Shear modulus and Poisson's ratio, computed for crystals that contain hafnium

The following table gives shear modulus and Poisson's ratio for 10 crystals that contain hafnium, as calculated by UPET at the PET-OMat-S level.

```
crystal     structure  shear modulus (GPa)  Poisson's ratio
Hf3GeO8            C2                15.81             0.41
HfNbO4       P2_12_12                66.71             0.35
HfAlC2          P-6m2                66.43             0.32
Hf5SiN8         F-43m                91.35             0.31
HfNb3O8          Pmmm                94.32             0.31
Hf5NbN6          P2/m               131.11             0.28
HfNb3N4          C2/c               161.60             0.27
HfTiNi2Sn2     Pmn2_1                71.23             0.26
Hf5P2CN2           Cm               102.88             0.26
Hf2AlN       P6_3/mmc                97.98             0.23
```

Shear modulus and Poisson's ratio tend to move in opposite directions across the table. The tendency does not hold for HfNb3N4 compared with Hf2AlN. Although HfNb3N4 has the higher shear modulus (161.60 GPa, against 97.98 GPa for Hf2AlN), its Poisson's ratio of 0.27 is higher than the 0.23 of Hf2AlN.